The calculations used PBE as implemented in VASP 6.6.1. They were carried out for 13 crystals of space group P3m1. The table gives the resulting maximum zone-centre phonon frequency without LO shift, minimum optical phonon frequency and bulk modulus. The mean atomic mass depends only on the formula. It is not an output of the calculations.

<table>
<tr><th>crystal</th><th>max. phonon at Γ, no LO shift (cm⁻¹)</th><th>min. optical phonon at Γ (cm⁻¹)</th><th>bulk modulus (GPa)</th><th>mean atomic mass (u)</th></tr>
<tr><td>Cd5HgTe4Se2</td><td>178.4</td><td>14.9</td><td>37.4</td><td>119.2</td></tr>
<tr><td>CsAu3PCl</td><td>363.6</td><td>15.7</td><td>10.7</td><td>131.7</td></tr>
<tr><td>Be2Hg2SeS3</td><td>601.3</td><td>17.6</td><td>60.3</td><td>74.3</td></tr>
<tr><td>Hg4SeS3</td><td>257.0</td><td>19.6</td><td>47.5</td><td>122.2</td></tr>
<tr><td>Zn5HgTe4Se2</td><td>217.0</td><td>19.7</td><td>44.0</td><td>99.7</td></tr>
<tr><td>Cd2Hg2TeS3</td><td>266.6</td><td>20.7</td><td>45.3</td><td>106.2</td></tr>
<tr><td>AlGa3In2Sb6</td><td>305.2</td><td>24.6</td><td>42.0</td><td>99.7</td></tr>
<tr><td>Zn4TeSe2S</td><td>294.5</td><td>36.2</td><td>54.2</td><td>72.4</td></tr>
<tr><td>Al2InSb3</td><td>308.3</td><td>37.3</td><td>45.0</td><td>89.0</td></tr>
<tr><td>AlGa3SbAs3</td><td>323.6</td><td>38.4</td><td>55.4</td><td>72.8</td></tr>
<tr><td>Ga2SbAs</td><td>237.5</td><td>45.2</td><td>50.9</td><td>84.0</td></tr>
<tr><td>Mg2Zn3CdO6</td><td>587.6</td><td>55.2</td><td>152.9</td><td>37.8</td></tr>
<tr><td>AlMoN2</td><td>721.5</td><td>165.8</td><td>206.9</td><td>37.7</td></tr>
</table>

The bulk modulus ranges from 10.7 GPa for CsAu3PCl to 206.9 GPa for AlMoN2. In most pairs of crystals, the one with the higher bulk modulus has the lower mean atomic mass. Hg4SeS3 does not fit this pattern when set beside AlGa3In2Sb6. Its bulk modulus is higher, 47.5 GPa against 42.0 GPa. Its mean atomic mass is higher, 122.2 u against 99.7 u.